## Gap between filled and empty levels and maximum atomic spin moment of point defects in crystals that contain fluorine from calculation

We report the gap between filled and empty levels and maximum atomic spin moment of 12 point defects in crystals that contain fluorine. Each value was calculated with HSE06@PBE, as implemented in GPAW. Structural relaxation had been carried out with PBE before the present calculations.

| crystal | crystal structure | defect | gap between filled and empty levels (eV) | max. spin moment of an atom (μB) |
|---|---|---|---|---|
| CaF2 | Pnma | Ag-doped, cell of 24 atoms | 2.4 | 0.55 |
| TlBiF4 | P2_1 | F vacancy (site 2 of 4), cell of 23 atoms | 1.8 | 0.30 |
| NaYF4 | R-3m | 25% O | 2.9 | 0.47 |
| CaAlF5 | C2/c | F vacancy (site 1 of 3), cell of 27 atoms | 1.9 | 0.15 |
| CsTlSnF6 | P3m1 | F vacancy (1-fold site), cell of 26 atoms | 1.9 | 0.27 |
| KNbF6 | P4_2/mcm | Mo-doped, cell of 32 atoms | 2.2 | 0.82 |
| CsCdF3 | R-3m | 25% Au, +3% biaxial strain in the (111) plane | 2.4 | 0.60 |
| RhF3 | R-3c | 4.17% O | 1.9 | 0.27 |
| MgF2 | Imma | F vacancy (3-fold site), cell of 23 atoms | 1.3 | 0.03 |
| NaAuF4 | I4/mcm | Sn-doped, cell of 24 atoms | 2.6 | 0.58 |
| AlF3 | ReO3 type | F vacancy, cell of 31 atoms | 2.1 | 0.10 |
| SnF2 | P4_12_12 | Ga-doped, cell of 24 atoms | 1.7 | 0.34 |

A larger gap between filled and empty levels is, in most cases, accompanied by a larger maximum atomic spin moment. The trend does not hold for the F vacancy in AlF3 and Ga-doped SnF2. Although the gap between filled and empty levels of the F vacancy in AlF3 is larger (2.1 eV compared with 1.7 eV), its maximum atomic spin moment is smaller, at 0.10 μB against 0.34 μB. The gap between filled and empty levels spans from 1.3 eV for the F vacancy in MgF2 to 2.9 eV for NaYF4 with 25% O.